Below are the transverse speed of sound, minimum direct gap, longitudinal speed of sound and elastic constant C11 for 15 crystals that contain bismuth. All values come from PBEsol calculations that I ran in VASP 6.6.1.

| crystal | structure | transverse speed of sound (km/s) | minimum direct gap (eV) | longitudinal speed of sound (km/s) | C11 (GPa) |
|---|---|---|---|---|---|
| Cs2LiBiCl6 | Fm-3m | 1.696 | 3.912 | 3.07 | 37.14 |
| Li3Bi | Fm-3m | 2.121 | 1.115 | 3.43 | 41.89 |
| Na3CaBiSe4 | P-43m | 1.293 | 1.953 | 3.33 | 45.88 |
| NaBiTeSe | R3m | 1.734 | 1.331 | 3.05 | 67.87 |
| Al4Bi2SbAs | P-42m | 2.293 | 0.300 | 4.11 | 76.68 |
| NaLi2LaBi2 | P-3m1 | 2.130 | 0.809 | 3.43 | 82.68 |
| Li6BiSb | R-3m | 2.425 | 1.223 | 3.90 | 82.70 |
| Ba2Ca2BiSbS | I4mm | 2.205 | 0.439 | 3.74 | 88.29 |
| GaAu2BiO4 | P-3m1 | 1.630 | 1.000 | 3.83 | 122.13 |
| NaBiO3 | R3c | 2.864 | 0.537 | 5.03 | 180.78 |
| Li2TaBiO6 | R3 | 3.301 | 1.790 | 5.50 | 213.07 |
| TiCoBi | half-Heusler | 2.451 | 1.626 | 4.67 | 247.14 |
| ScAlBi2O6 | R-3 | 3.111 | 2.624 | 5.35 | 261.07 |
| LuGa2BiO6 | P4/mmm | 3.275 | 2.394 | 5.96 | 335.90 |
| B6Bi | R-3m | 4.474 | 1.055 | 7.20 | 346.44 |

I find the highest longitudinal speed of sound for B6Bi, 7.20 km/s, and the lowest longitudinal speed of sound for NaBiTeSe, 3.05 km/s. The data show a positive link between longitudinal speed of sound and transverse speed of sound, although some crystals may not follow it. Not every crystal fits. Compared with Li3Bi, GaAu2BiO4 has a higher longitudinal speed of sound (3.83 km/s versus 3.43 km/s) but a lower transverse speed of sound (1.630 km/s versus 2.121 km/s). Crystals that contain oxygen (5 of them) average 5.13 km/s in longitudinal speed of sound, while the remaining ones average 3.99 km/s.